**Crystals of four elements compared by longitudinal speed of sound, Young's modulus and Debye temperature**

The table below lists the longitudinal speed of sound, Young's modulus and Debye temperature of 13 crystals of four elements, all calculated with SevenNet-l3i5 in SevenNet 0.13.0.

```
crystal	structure	longitudinal speed of sound (km/s)	Young's modulus (GPa)	elastic Debye temperature (K)
ZnHg5Te3Se3	Cm	2.7	31.00	132.27
Ge5Te3SeS	Cm	2.8	32.34	169.32
Ge3Bi2Te3Se3	C2/m	3.2	50.46	186.43
Cd2ClOF	Cmme	3.4	19.09	150.51
ZrHf3Si2Ge2	Pm	4.5	144.73	306.05
Fe6Co2NiPt3	Amm2	4.8	166.39	325.19
Hf4W2C3N3	Pm	5.1	181.00	322.34
RbKZn2F6	P4/mmm	5.2	88.89	388.18
Al7Co3Ni2Pt2	P2/m	5.3	111.39	319.15
TiCo6SiGe5	P6mm	5.8	184.62	423.21
Al2Ga3InP6	Pm	5.9	98.59	390.12
Ti2TaNbAl12	Pmmm	6.2	97.20	374.05
NaLaTiO4	I4mm	6.5	147.33	475.05
```

The Young's modulus ranges from 19.09 GPa for Cd2ClOF up to 184.62 GPa for TiCo6SiGe5. As a general trend, a crystal with a higher Young's modulus tends to have a higher Debye temperature too. One case running against this is ZrHf3Si2Ge2, whose Young's modulus (144.73 GPa) exceeds that of RbKZn2F6 (88.89 GPa) while its Debye temperature (306.05 K) is lower than that of RbKZn2F6 (388.18 K).